A table of minimum direct gap, mean nearest-neighbour distance and density for crystals of space group R3m

Using VASP 6.6.1 with r2SCAN, the minimum direct gap, mean nearest-neighbour distance and density were calculated for 8 crystals of space group R3m. The table below shows what came out. The mean atomic mass is given for reference. It follows from the formula and is not something the calculations produce.

```
crystal,minimum direct gap (eV),mean nearest-neighbour distance (Å),mean atomic mass (u),density (g/cm³)
SiGeSn2O8,3.23,1.7042,39,2.76
MgSnO3,2.60,1.9914,38,4.77
NaScPBr,2.57,2.7415,45,3.18
NaAsBrN,1.74,2.4263,48,4.63
Cd6PbS7,1.55,2.5656,79,4.92
Zn4GeO5,1.08,1.9858,41,5.46
Ga3In4As6P,0.22,2.5142,82,5.32
AlIn6Sb7,0.22,2.8001,112,5.41
```

As a rule, crystals with a higher mean atomic mass also have a larger mean nearest-neighbour distance, though the rule does not hold in every case. One exception is given by Ga3In4As6P and NaScPBr, with values of mean atomic mass of 82 u and 45 u and values of mean nearest-neighbour distance of 2.5142 Å and 2.7415 Å. Here the crystal with the higher mean atomic mass, Ga3In4As6P, has the smaller mean nearest-neighbour distance. Of all the crystals in the table, AlIn6Sb7 has the largest mean nearest-neighbour distance, at 2.8001 Å, and SiGeSn2O8 has the smallest mean nearest-neighbour distance, at 1.7042 Å.